The maximum atomic spin moment and maximum gap near the Fermi level given here for 10 point defects in crystals that contain hafnium are calculated values, obtained with revPBE in SIESTA. Before the present calculations, all structures had been relaxed using PBE.

| crystal | crystal structure | defect | max. spin moment of an atom (μB) | max. gap near the Fermi level (eV) |
|---|---|---|---|---|
| Ba2HfO4 | I4/mmm | Cu interstitial, cell of 36 atoms | 0.333 | 1.62 |
| HfO2 | I4_1/amd | Sc-doped, cell of 30 atoms | 0.080 | 4.38 |
| ZrHf3O8 | P1 | Hf vacancy (site 1 of 3), cell of 23 atoms | 0.814 | 3.44 |
| HfSi2SnO8 | I-4m2 | Sn vacancy, cell of 47 atoms | 0.360 | 2.42 |
| HfSn3O8 | Pmmm | P-doped, cell of 24 atoms | 0.540 | 0.36 |
| HfGeO4 | I4_1/a | Bi-doped, cell of 24 atoms | 0.170 | 2.33 |
| ZrHfO4 | I4_1/a | Zr vacancy, cell of 23 atoms | 0.707 | 3.59 |
| Cs2HfI6 | Fm-3m | Cs vacancy, cell of 35 atoms | 0.041 | 2.21 |
| HfTiNi2O6 | R3 | Sb-doped, cell of 40 atoms | 1.546 | 0.96 |
| ZrHfSi2O8 | I-4m2 | Si vacancy (site 1 of 2), cell of 35 atoms | 0.802 | 3.62 |

The maximum gap near the Fermi level shows no clear dependence on the maximum atomic spin moment among these crystals. Averaged over the 3 crystals that contain zirconium, the maximum gap near the Fermi level is 3.55 eV, compared with 2.04 eV for the rest of the table. The maximum gap near the Fermi level ranges from 0.36 eV for P-doped HfSn3O8 to 4.38 eV for Sc-doped HfO2.